For 11 point defects in crystals that contain iridium, the table gives the defect formation energy and maximum shift of a host atom, as calculated with SevenNet-l3i5 in SevenNet.

```
crystal      crystal structure                                                                      defect  defect formation energy (eV)  max. shift of a host atom (Å)
La2CuIr4Si3              P-4m2                                  Si vacancy (5-fold site), cell of 29 atoms                         3.223                           0.61
LiBeCuIr                 F-43m                                         Be-on-Ir antisite, cell of 32 atoms                         1.056                           0.09
LaIrSi3                   I4mm                                            O interstitial, cell of 26 atoms                        -2.292                           0.43
Nb2PtIrMo4                  Pm                           Mo-on-Nb antisite (site 2 of 2), cell of 32 atoms                         0.648                           0.07
Ni5Pt2IrSi8                 Pm                           Pt-on-Ni antisite (site 2 of 5), cell of 32 atoms                        -0.396                           0.21
IrO2                  P4_2/mnm  H interstitial, +0.75% biaxial strain in the (001) plane, cell of 25 atoms                        -0.077                           0.24
Ir6Ru                     C2/m                       Ir vacancy (next to 10 Ir and 2 Ru), cell of 27 atoms                         1.281                           0.06
TiIrO4                 P-42_1m                         O vacancy (next to 1 Ir and 2 Ti), cell of 23 atoms                         2.867                           0.28
Ti3IrSi4                Pmc2_1                                  Ti vacancy (site 3 of 3), cell of 31 atoms                         2.291                           0.42
Ti3Ir                    Pm-3n                                                Ir vacancy, cell of 31 atoms                         3.618                           0.01
IrRuO4                 P-42_1m                                         Ru-on-Ir antisite, cell of 24 atoms                        -0.548                           0.03
```

No clear link between maximum shift of a host atom and defect formation energy is visible here. Of all entries, the Si vacancy in La2CuIr4Si3 has the largest maximum shift of a host atom and the Ir vacancy in Ti3Ir the smallest: 0.61 Å and 0.01 Å.